The table lists the mean nearest-neighbour distance and electron mean free path at 300 K of 13 crystals that contain vanadium. All values were calculated with r2SCAN in the unnamed code.

```
crystal          mean nearest-neighbour distance (Å)  electron mean free path at 300 K (nm)
VMoC2 (P-3m1)                                 2.1357                                    1.8
Ta5V (Cmmm)                                   2.7776                                    2.4
TaV2Ge6 (C222)                                2.5905                                    3.3
V4C3O (Cmmm)                                  2.0275                                    3.7
ZrVC2 (P-6m2)                                 2.1338                                    5.3
V2Sn (I4/mmm)                                 2.6391                                    5.7
V3Ga2WC2 (P3m1)                               2.1939                                    6.0
V2AlC (R3m)                                   2.1857                                    6.7
V2GaC (R3m)                                   2.1784                                    6.7
VW (Fd-3m)                                    2.6650                                    7.7
V2C (CdI2 type)                               2.0173                                   11.2
VRe (CsCl type)                               2.6162                                   12.3
V3Mo5 (Im-3m)                                 2.6700                                   14.9
```

Of all entries, Ta5V shows the largest mean nearest-neighbour distance, 2.7776 Å. At the other end is V2C, with 2.0173 Å. In this set, the electron mean free path at 300 K does not follow the mean nearest-neighbour distance. V2Sn and VRe have nearly the same mean nearest-neighbour distance, 2.6391 Å and 2.6162 Å. Their electron mean free path at 300 K differs clearly: 5.7 nm against 12.3 nm.